Calculated volume per atom and minimum optical phonon frequency for crystals of space group R-3m

This table covers 13 crystals of space group R-3m. It gives their volume per atom and minimum optical phonon frequency, calculated with PBEsol. The program was VASP.

| crystal | volume per atom (Å³) | min. optical phonon at Γ (cm⁻¹) |
|---|---|---|
| NaSbTe2 | 30.878 | 83.2 |
| ZrAlC2 | 11.315 | 191.9 |
| YAl3N4 | 9.769 | 115.4 |
| CsNaH2 | 21.287 | 61.0 |
| Zr3Sn3N8 | 13.386 | 85.5 |
| KCrO2 | 11.851 | 138.3 |
| RbBiTe2 | 37.805 | 54.9 |
| TlBiSe2 | 28.784 | 46.5 |
| KBiTe2 | 36.061 | 69.2 |
| Cu2Se | 19.947 | −60.9 |
| CsBiTe2 | 39.732 | 44.0 |
| Y2ScGaN4 | 12.263 | 77.8 |
| LaAuO2 | 18.904 | 83.0 |

The minimum optical phonon frequency ranges from −60.9 cm⁻¹ for Cu2Se to 191.9 cm⁻¹ for ZrAlC2. In most cases a higher minimum optical phonon frequency goes with a smaller volume per atom. This is a tendency, not a law.

An exception: KBiTe2 has a higher minimum optical phonon frequency than Cu2Se (69.2 cm⁻¹ against −60.9 cm⁻¹). Its volume per atom is larger all the same (36.061 Å³ against 19.947 Å³). Series: KBiTe2 69.2 cm⁻¹, RbBiTe2 54.9 cm⁻¹, CsBiTe2 44.0 cm⁻¹. One element is replaced by the next one down its group. Each time the minimum optical phonon frequency drops.

The table marks imaginary frequencies with a negative sign. One such frequency is enough: the structure is not stable in this form.